This table collects volume per atom, density and minimum direct gap for 10 crystals that contain bismuth, all obtained from r2SCAN calculations in the unnamed plane-wave code.

| crystal | structure | volume per atom (Å³) | density (g/cm³) | minimum direct gap (eV) |
|---|---|---|---|---|
| K3Na3Bi2 | P-6m2 | 38.24 | 3.28 | 0.35 |
| NaBiS2 | P-6m2 | 29.80 | 4.12 | 2.15 |
| NaBiSe2 | R-3m | 26.91 | 6.02 | 1.62 |
| Li3Bi | Fm-3m | 18.81 | 5.07 | 1.56 |
| YBiSeO2 | Cmcm | 17.99 | 7.55 | 2.40 |
| LaBi2ClO4 | P4/mmm | 17.89 | 7.62 | 2.09 |
| TaSn2BiO6 | Amm2 | 16.42 | 7.31 | 2.78 |
| GaBiO3 | Pcca | 13.92 | 7.80 | 2.47 |
| KHf2BiO6 | I-42m | 13.50 | 8.62 | 2.89 |
| La2Al3BiO9 | P-3m1 | 10.78 | 7.31 | 3.47 |

Of all entries, K3Na3Bi2 has the largest volume per atom (38.24 Å³). The smallest belongs to La2Al3BiO9 (10.78 Å³). As a rule, the minimum direct gap is smaller for the crystals whose volume per atom is larger.

Compare NaBiS2 and Li3Bi. The volume per atom is 29.80 Å³ for NaBiS2 and 18.81 Å³ for Li3Bi, and the minimum direct gap is 2.15 eV for NaBiS2 and 1.56 eV for Li3Bi. The crystal with the larger volume per atom thus has the larger minimum direct gap, against the tendency. The 3 crystals that contain sodium have a mean volume per atom of 31.65 Å³. The others average 15.62 Å³.